### Crystals that contain gold: density, maximum zone-centre phonon frequency without LO shift, elastic constant C12 and volume per atom

The table below lists the density, maximum zone-centre phonon frequency without LO shift, elastic constant C12 and volume per atom of 11 crystals that contain gold, all calculated with PET-OMat-S in UPET.

```
crystal      structure  density (g/cm³)  max. phonon at Γ, no LO shift (cm⁻¹)  C12 (GPa)  volume per atom (Å³)
ZnNiCuAu         F-43m           11.700                                196.03      147.2                 13.65
Zn4CdAu2Pd        R-3m           11.176                                160.98       87.4                 16.24
Ni3CuAu2Sn6      P-3m1            9.555                                241.69       74.1                 19.49
K6InAuS4           R-3            2.662                                300.54       10.8                 35.07
LiAlAuPb         F-43m            8.590                                201.57       50.1                 21.17
Mn2NiAu         P4/mmm           10.645                                228.78      118.2                 14.25
LiMgAuSn         F-43m            7.745                                288.24       60.4                 18.59
GaAg3Au3Sb         R3m           12.090                                133.76      106.1                 18.99
AuAsO2            R-3m            8.474                                544.96       61.6                 14.89
AlAgAu4          P-6m2           14.527                                192.13      136.4                 17.58
Au3PdSn           P3m1           13.387                                151.00      114.2                 20.24
```

Going up in maximum zone-centre phonon frequency without LO shift, the density mostly goes down: a higher maximum zone-centre phonon frequency without LO shift tends to come with a lower density. One exception is AlAgAu4 compared with GaAg3Au3Sb: the maximum zone-centre phonon frequency without LO shift of AlAgAu4 is higher (192.13 cm⁻¹ against 133.76 cm⁻¹), but its density is higher, at 14.527 g/cm³ against 12.090 g/cm³.